For 13 crystals that contain gallium we calculated the elastic constant C11 and formation energy with PBEsol, using VASP, and collected the results in the table below.

| crystal | structure | C11 (GPa) | formation energy (eV/atom) |
|---|---|---|---|
| GaCd3N | Pm-3m | 95 | 0.49 |
| GaIn2Bi2P | I-4m2 | 73 | 0.02 |
| Sc3GaH12 | R-3m | 47 | -0.03 |
| GaHgSbTe | R3m | 74 | -0.13 |
| Al2Ga2Sb3P | P-4m2 | 107 | -0.13 |
| Al3Ga2Sb4As | R3m | 103 | -0.15 |
| YGaPb | half-Heusler | 59 | -0.22 |
| Mg3GaN | Pm-3m | 137 | -0.44 |
| GaAlP2 | P3m1 | 156 | -0.48 |
| GaCd2AgS4 | I-42m | 83 | -0.57 |
| GaAuO2 | P6_3/mmc | 255 | -1.25 |
| Sc3GaN4 | P4/mmm | 424 | -1.57 |
| Sr2GaSbO6 | Fm-3m | 278 | -2.34 |

GaCd3N has the highest formation energy in the table, at 0.49 eV/atom. The lowest formation energy belongs to Sr2GaSbO6, at -2.34 eV/atom. Across the table, a higher elastic constant C11 tends to go with a lower formation energy. GaCd3N and YGaPb are an example where the tendency fails: the elastic constant C11 of GaCd3N is higher (95 GPa against 59 GPa), and still its formation energy, 0.49 eV/atom, is higher than the -0.22 eV/atom found for YGaPb.